The following table gives calculated values of effective electron mass and minimum direct gap for 12 crystals that contain oxygen. All calculations used TASK and were run in GPAW. The geometries used here come from an earlier relaxation with r2SCAN.

| crystal | structure | electron mass (mₑ) | minimum direct gap (eV) |
|---|---|---|---|
| CaCo2O4 | spinel | 1.79 | 1.9 |
| ZrSO | half-Heusler | 0.60 | 2.5 |
| MgGeO2 | R-3m | 0.53 | 2.6 |
| Zn2GeSnO6 | R3 | 0.26 | 2.9 |
| HfGeO4 | Cmmm | 0.39 | 3.0 |
| AgNbO3 | R-3 | 1.67 | 3.3 |
| MgWPb2O6 | Fm-3m | 1.08 | 3.5 |
| ZrGeO4 | P4/nbm | 1.22 | 4.9 |
| K2O | antifluorite | 0.50 | 4.9 |
| Zr3HfO8 | P-42m | 0.91 | 5.4 |
| LiCNO | R3m | 2.07 | 7.5 |
| HfSiO4 | F-43m | 0.65 | 7.6 |

Of all entries, HfSiO4 has the largest minimum direct gap (7.6 eV) and CaCo2O4 the smallest (1.9 eV). The minimum direct gap and the effective electron mass show no clear relation in this table. The minimum direct gap hardly separates LiCNO (7.5 eV) from HfSiO4 (7.6 eV). The effective electron mass does: 2.07 mₑ against 0.65 mₑ.